The change in volume per atom and density of states near the Fermi level of point defects in crystals that contain silicon

This table collects 12 point defects in crystals that contain silicon together with their change in volume per atom and density of states near the Fermi level. The values come from calculations with PBEsol, run in VASP 6.6.1.

| crystal | crystal structure | defect | change in volume (%) | DOS within 0.4 eV of the Fermi level (states/eV per atom) |
|---|---|---|---|---|
| MoSi | P2_13 | 6.25% Bi | 2.6 | 0.6 |
| V2Co3Si4 | P-3m1 | 16.7% Pd | 3.3 | 0.6 |
| Ti3TaSi4 | Pmmm | Ge-doped, cell of 32 atoms | 0.6 | 0.6 |
| Ga4SiPb | R3m | Mg-doped, cell of 24 atoms | -1.4 | 0.4 |
| SiGe7 | R3 | 14.3% Sb | 5.3 | 0.3 |
| TiSi2 | Fddd | 12.5% Nb | 0.5 | 0.3 |
| Hf2MoSiC4 | P3m1 | B-doped, cell of 32 atoms | 0.8 | 0.3 |
| SiSn | P3m1 | 5.56% Mg | 1.4 | 0.2 |
| CoNiSi4 | R-3m | Ru-doped, cell of 24 atoms | 2.5 | 0.2 |
| WSi2 | I4/mmm | Ti-doped, +2% biaxial strain in the (001) plane, cell of 27 atoms | 0.3 | 0.2 |
| ZrCuSiAs | P4/nmm | 25% Hf | -0.4 | 0.2 |
| SiC | Pm | N-doped, cell of 24 atoms | 3.6 | 0.0 |

In this table, the change in volume per atom and the density of states near the Fermi level are not related in any clear way. Of all the crystals in the table, SiGe7 with 14.3% Sb has the largest change in volume per atom, 5.3 %, and Mg-doped Ga4SiPb has the smallest, -1.4 %.